### Calculated values: density, volume per atom and formation energy of crystals that contain copper

The table below lists the density, volume per atom and formation energy of 7 crystals that contain copper, calculated with PBEsol in the unnamed plane-wave code. No calculation is involved in the mean atomic mass, which is obtained from the formula of each crystal.

```
crystal,structure,density (g/cm³),volume per atom (Å³),mean atomic mass (u),formation energy (eV/atom)
RbCuAgBr4,I-4m2,4.0,34.267,82.36,-0.736
BeCu3S4,P-43m,4.2,16.108,40.99,-0.426
CaCu2P2,I4/mmm,5.0,15.145,45.82,-0.624
AlCu3,P2_1/m,7.4,12.148,54.41,-0.109
TaCo3Cu2,Cm,11.4,11.792,80.81,0.082
Al4Ni5Cu,P4/mmm,6.7,11.521,46.49,-0.549
Cu2PtO4,I4_1/a,8.6,10.648,55.17,-0.477
```

In most cases, a crystal with a higher density than another has the smaller volume per atom of the two. Compared with Al4Ni5Cu, AlCu3 has a higher density (7.4 g/cm³ versus 6.7 g/cm³) but a larger volume per atom (12.148 Å³ versus 11.521 Å³), contrary to the general pattern. Despite occupying more volume per atom, AlCu3 is denser than Al4Ni5Cu. Its mean atomic mass of 54.41 u, compared with 46.49 u for Al4Ni5Cu, accounts for this, since density is mean atomic mass over volume per atom. Among these crystals, RbCuAgBr4 shows the largest volume per atom (34.267 Å³), while Cu2PtO4 shows the smallest (10.648 Å³).